**Table of defect formation energy, outward shift of the neighbours and maximum shift of a host atom for aluminium vacancies**

The table lists the defect formation energy, outward shift of the neighbours and maximum shift of a host atom of 14 aluminium vacancies, calculated with PET-OMat-S in UPET 0.3.1.

| crystal | crystal structure | defect | defect formation energy (eV) | mean outward shift of neighbours (Å) | max. shift of a host atom (Å) |
|---|---|---|---|---|---|
| Ca4Al6SO12 | I-43m | Al vacancy, cell of 45 atoms | 12.362 | 0.09 | 0.545 |
| Al2AsP | P3m1 | Al vacancy (next to 1 As and 3 P), cell of 31 atoms | 4.530 | 0.03 | 0.397 |
| Al2InN3 | P3m1 | Al vacancy (site 3 of 4), cell of 47 atoms | 8.666 | 0.22 | 0.298 |
| Al7Cu | C2/m | Al vacancy (site 4 of 4), cell of 23 atoms | 0.571 | -0.04 | 0.262 |
| Al5GaN6 | Cm | Al vacancy (site 4 of 5), cell of 35 atoms | 9.404 | 0.18 | 0.195 |
| BaSrAl8 | C2/m | Al vacancy (site 2 of 3), cell of 29 atoms | 1.087 | -0.11 | 0.178 |
| AlN | – | Al vacancy, sheet, cell of 31 atoms | 7.736 | 0.13 | 0.125 |
| AlInP2 | P3m1 | Al vacancy (site 1 of 2), cell of 31 atoms | 4.593 | 0.05 | 0.118 |
| Sc2AlN3 | P-3m1 | Al vacancy, cell of 47 atoms | 7.691 | 0.11 | 0.118 |
| TaNbAl6 | C2/m | Al vacancy (next to 8 Al, 1 Nb and 3 Ta), cell of 23 atoms | 2.237 | -0.04 | 0.109 |
| Ti3Al8Mo | Imm2 | Al vacancy (site 1 of 8), cell of 23 atoms | 1.770 | -0.05 | 0.085 |
| Ti4Al11Ni | P4mm | Al vacancy (site 7 of 7), cell of 31 atoms | 1.678 | -0.03 | 0.082 |
| AlP | zinc blende | Al vacancy, cell of 53 atoms | 3.862 | -0.04 | 0.044 |
| TiTaAl2 | C2/m | Al vacancy (next to 4 Al, 5 Ta and 3 Ti), cell of 35 atoms | 2.631 | -0.01 | 0.044 |

- Of all entries, the Al vacancy in Al2InN3 has the largest outward shift of the neighbours, at 0.22 Å, and the Al vacancy in BaSrAl8 the smallest, at -0.11 Å.
- The defect formation energy and the outward shift of the neighbours largely increase together: the larger the outward shift of the neighbours, the higher the defect formation energy in most cases.
- One deviation is found for the Al vacancy in Al2InN3 and the Al vacancy in Ca4Al6SO12. The outward shift of the neighbours is 0.22 Å for the Al vacancy in Al2InN3 and 0.09 Å for the Al vacancy in Ca4Al6SO12, while the defect formation energy is 8.666 eV and 12.362 eV, so the defect formation energy of the Al vacancy in Al2InN3 is lower despite its larger outward shift of the neighbours.
- The 4 crystals that contain nitrogen have a mean outward shift of the neighbours of 0.16 Å, the remaining ones a mean of -0.02 Å.